**Computed values of surface energy, density of states near the Fermi level and work function for films that contain tin**

For 11 films that contain tin, the surface energy, density of states near the Fermi level and work function were computed at the PBE level with Quantum ESPRESSO. The results are collected in the table.

| crystal | crystal structure | film | surface energy (J/m²) | DOS within 0.2 eV of the Fermi level (states/eV per atom) | work function (eV) |
|---|---|---|---|---|---|
| SnTeS(001) | F-43m | 16.9 Å | 0.157 | 0.3 | 5.2 |
| SnSb(100) | I-4m2 | 12.1 Å | 0.276 | 0.5 | 4.2 |
| CuAu3Sn4(100) | C2/m | 16.5 Å | 0.778 | 0.5 | 4.5 |
| InAuSn(110) | I4mm | 4.7 Å | 0.382 | 0.5 | 4.2 |
| SnBi(100) | I-4m2 | 9.3 Å | 0.297 | 0.5 | 4.1 |
| CuAuSn2(010) | Imm2 | 16.0 Å | 0.915 | 0.5 | 4.4 |
| In4Sn(010) | C2/m | 5.3 Å | 0.366 | 0.5 | 4.0 |
| SiSn(100) | I-4m2 | 13.4 Å | 0.598 | 0.5 | 4.2 |
| AuSn4(001) | Ccce | 13.3 Å | 0.449 | 0.6 | 4.2 |
| Ca2GeSn(010) | Amm2 | 7.1 Å | 0.828 | 0.7 | 3.4 |
| Ti3Sn(111) | Cu3Au type | 9.6 Å | 1.399 | 1.5 | 4.3 |

- The density of states near the Fermi level is mostly higher where the surface energy is higher.
- An exception is formed by CuAuSn2(010) and AuSn4(001): the surface energy of CuAuSn2(010) (0.915 J/m²) is higher than that of AuSn4(001) (0.449 J/m²), yet its density of states near the Fermi level (0.5 states/eV per atom) is lower than that of AuSn4(001) (0.6 states/eV per atom).
- Of all entries, the surface energy is highest for Ti3Sn(111) (1.399 J/m²) and lowest for SnTeS(001) (0.157 J/m²).